# Table of work function, surface energy and mean nearest-neighbour distance for films that contain nickel

Listed below are 7 films that contain nickel with their work function, surface energy and mean nearest-neighbour distance, as calculated with r2SCAN in the unnamed code.

```
crystal           crystal structure    film  work function (eV)  surface energy (J/m²)  mean nearest-neighbour distance (Å)
Al4CoNiRu2(100)              I4/mmm   4.2 Å               4.816                    2.4                                2.444
ZnBe6Ni(11-20)                 R-3m   3.7 Å               4.965                    1.7                                2.172
NiSi2(311)                 fluorite  14.6 Å               4.973                    1.4                                2.290
NiCuAgSn(010)                P2_1/m   6.5 Å               4.576                    1.0                                2.603
NiPdGe2(010)                 P2_1/m   3.5 Å               5.025                    1.1                                2.403
Ni3Sn(10-10)               P6_3/mmc   9.1 Å               4.490                    1.5                                2.481
Al5Co2NiIr2(110)               P2/m   5.3 Å               4.499                    2.7                                2.416
```

The table showed a tendency for crystals of larger mean nearest-neighbour distance to have a smaller work function. Compared with ZnBe6Ni(11-20), NiPdGe2(010) had a larger mean nearest-neighbour distance, 2.403 Å against 2.172 Å, but a larger work function, 5.025 eV against 4.965 eV, contrary to the tendency. NiPdGe2(010) showed the largest work function in the table (5.025 eV), while the smallest work function, 4.490 eV, was found for Ni3Sn(10-10).